Entries: 11 crystals that contain oxygen. Columns: minimum direct gaps, as calculated with PBE in GPAW 26.7.0. These calculations use structures previously relaxed with PBEsol. The mean atomic mass follows directly from the formula and is not a calculated value.

```
crystal	mean atomic mass (u)	minimum direct gap (eV)
Al2CO (P-6m2)	20.49	1.880
LuSc2AlO6 (P-6m2)	38.79	3.701
Na2O (Pn-3m)	20.66	0.674
RbSbO2 (C2/c)	59.81	2.211
HfGeO4 (Pmn2_1)	52.52	4.033
BaSrHfSnO6 (F-43m)	61.81	4.177
MgSb2O6 (P4_2/mnm)	40.42	1.350
Rb2Hf2O5 (P4/mmm)	67.55	1.976
HfSi2O6 (C2)	36.74	5.428
Cu2PbO2 (C2/c)	73.26	0.745
LuAl2BO6 (R32)	33.57	3.681
```

The minimum direct gap ranges from 0.674 eV for Na2O to 5.428 eV for HfSi2O6. This table shows no consistent relation between the minimum direct gap and the mean atomic mass. Crystals that contain hafnium, 4 in all, show a mean minimum direct gap of 3.904 eV. For the others the mean is 2.035 eV.